Calculated volume per atom and density of states near the Fermi level: crystals that contain titanium

The following 13 crystals that contain titanium are listed with their volume per atom and density of states near the Fermi level, as calculated in VASP with AM05.

```
crystal,volume per atom (Å³),DOS within 0.2 eV of the Fermi level (states/eV per atom)
SrTiFe2O6 (R32),10.486,0.451
TiCu2 (Cmcm),12.866,0.550
TiNi (CsCl type),13.072,1.374
Ti2VSi3 (Amm2),13.579,0.652
Ti3Pd3Si2Ge (P-62m),14.765,0.539
ZrTiSi4 (F222),14.957,0.353
Ti2VGe6 (C222),15.046,0.396
TiMo3 (Pm-3n),15.442,0.923
TiMo (R-3m),15.662,1.262
TiAl (CsCl type),15.709,1.163
Ti2TaAl6 (C222),16.430,1.082
Ti2Sn (P6_3/mmc),17.703,0.610
TiSe2 (rutile),21.972,0.207
```

The largest volume per atom belongs to TiSe2, at 21.972 Å³. The smallest belongs to SrTiFe2O6, at 10.486 Å³. The data show no clear dependence of density of states near the Fermi level on volume per atom. The volume per atom of TiCu2 (12.866 Å³) is close to that of TiNi (13.072 Å³). Their densities of states near the Fermi level differ clearly: 0.550 states/eV per atom against 1.374 states/eV per atom.